### Results for films that contain selenium: surface energy and mean nearest-neighbour distance

For this sheet I ran Stillinger-Weber calculations in LAMMPS on 15 films that contain selenium. The table gives the resulting surface energy and mean nearest-neighbour distance.

| crystal | crystal structure | film | surface energy (J/m²) | mean nearest-neighbour distance (Å) |
|---|---|---|---|---|
| Cd2Hg3Te3Se2(010) | Cm | 9.2 Å | 0.53 | 2.682 |
| HgSe(110) | zinc blende | 8.8 Å | 0.53 | 2.634 |
| ZnCdHg4Se6(010) | Cm | 6.4 Å | 0.54 | 2.558 |
| CdHg2Se2S(100) | Cmc2_1 | 19.2 Å | 0.55 | 2.566 |
| Hg3SeS2(010) | Cm | 6.3 Å | 0.60 | 2.553 |
| ZnHg2SeS2(11-20) | P3m1 | 10.4 Å | 0.68 | 2.469 |
| Cd2SeS(010) | Pmc2_1 | 14.6 Å | 0.70 | 2.552 |
| ZnCdSe2(010) | Pmc2_1 | 21.6 Å | 0.72 | 2.499 |
| Zn4CdTe4Se(100) | Imm2 | 8.6 Å | 0.73 | 2.587 |
| ZnCdTeSe(11-20) | R3m | 19.7 Å | 0.75 | 2.546 |
| ZnHgSeS(11-20) | R3m | 16.3 Å | 0.79 | 2.430 |
| Zn2CdSe2S(11-20) | P3m1 | 10.1 Å | 0.93 | 2.433 |
| ZnSe(110) | zinc blende | 13.9 Å | 0.95 | 2.455 |
| Zn2CdSeS2(100) | Imm2 | 7.9 Å | 0.99 | 2.395 |
| Zn3SeS2(11-20) | R3m | 7.7 Å | 1.09 | 2.363 |

- The mean nearest-neighbour distance and the surface energy tend to move in opposite directions: where the mean nearest-neighbour distance is larger, the surface energy is mostly lower.
- I note an exception in Zn4CdTe4Se(100) and Hg3SeS2(010): Zn4CdTe4Se(100) has the larger mean nearest-neighbour distance (2.587 Å, against 2.553 Å for Hg3SeS2(010)), while its surface energy of 0.73 J/m² is higher than the 0.60 J/m² of Hg3SeS2(010).
- A further exception is ZnCdTeSe(11-20) against ZnHg2SeS2(11-20): ZnCdTeSe(11-20) has the larger mean nearest-neighbour distance (2.546 Å versus 2.469 Å), but its surface energy is higher, at 0.75 J/m² compared with 0.68 J/m².
- I find the largest mean nearest-neighbour distance for Cd2Hg3Te3Se2(010) (2.682 Å) and the smallest for Zn3SeS2(11-20) (2.363 Å).